**Density, volume per atom and density of states near the Fermi level for a set of crystals that contain thorium**

The table lists the density, volume per atom and density of states near the Fermi level of 13 crystals that contain thorium, calculated with PBEsol in the unnamed code.

```
crystal     structure  density (g/cm³)  volume per atom (Å³)  DOS within 0.2 eV of the Fermi level (states/eV per atom)
ThSi2        fluorite             6.31                25.293                                                        0.7
ThSbS          P4/nmm             8.86                24.119                                                        0.5
ThPtPb          P-62m            14.70                23.893                                                        0.7
ThLuAl6         P-6m2             6.01                19.654                                                        0.2
ThPt2     cubic Laves            17.87                19.277                                                        0.8
ThPt2Ge2       I4/mmm            13.57                18.789                                                        0.5
ThPt2Si2       I4/mmm            12.80                17.604                                                        0.5
ThIr5          P6/mmm            19.05                17.333                                                        1.1
ThOs2Si2       I4/mmm            13.00                17.083                                                        0.5
ThAgPO         P4/nmm             9.58                16.757                                                        0.0
ThNi2Ge2       P4/nmm            10.12                16.242                                                        0.5
ThV2H2         P6/mmm             9.08                12.291                                                        0.9
ThB6            Pm-3m             7.23                 9.740                                                        0.2
```

We find no clear link between the density of states near the Fermi level and the volume per atom in this set. The volume per atom is largest for ThSi2 and smallest for ThB6.